## Table of calculated formation energy and effective hole mass: crystals of space group C2/m

For 12 crystals of space group C2/m, the formation energy and effective hole mass were calculated with PBE, using the unnamed code. The results are given in the table below.

| crystal | formation energy (eV/atom) | hole mass (mₑ) |
|---|---|---|
| CaBe2AsP | −0.68 | 0.25 |
| ScAl3Ga2N6 | −0.86 | 0.54 |
| Sc3In2N5 | −0.96 | 0.45 |
| Sc3Ga2N5 | −1.08 | 0.46 |
| NaBiO2 | −1.24 | 4.70 |
| Sc3Al2N5 | −1.50 | 0.42 |
| Mg4Zn2CdO7 | −2.00 | 1.28 |
| TiZnO3 | −2.33 | 0.84 |
| KTi2BiO6 | −2.41 | 0.70 |
| MgSiO3 | −2.75 | 2.78 |
| Sr4NbAlO8 | −2.91 | 3.05 |
| HfTi3O8 | −3.10 | 3.04 |

At the upper end of the effective hole mass values is NaBiO2, with 4.70 mₑ. At the lower end is CaBe2AsP, with 0.25 mₑ. The formation energy and the effective hole mass mostly move in opposite directions. A crystal with a higher formation energy usually has a smaller effective hole mass.

Compare NaBiO2 and KTi2BiO6: the formation energy is higher for NaBiO2 (−1.24 eV/atom as opposed to −2.41 eV/atom), yet the effective hole mass of NaBiO2 is larger, at 4.70 mₑ against 0.70 mₑ. Of the crystals in the table, 7 contain oxygen. Their mean effective hole mass is 2.34 mₑ, while the remaining crystals average 0.42 mₑ. Moving one element down its group does not change the effective hole mass in one direction here: Sc3Al2N5 0.42 mₑ, Sc3Ga2N5 0.46 mₑ, Sc3In2N5 0.45 mₑ.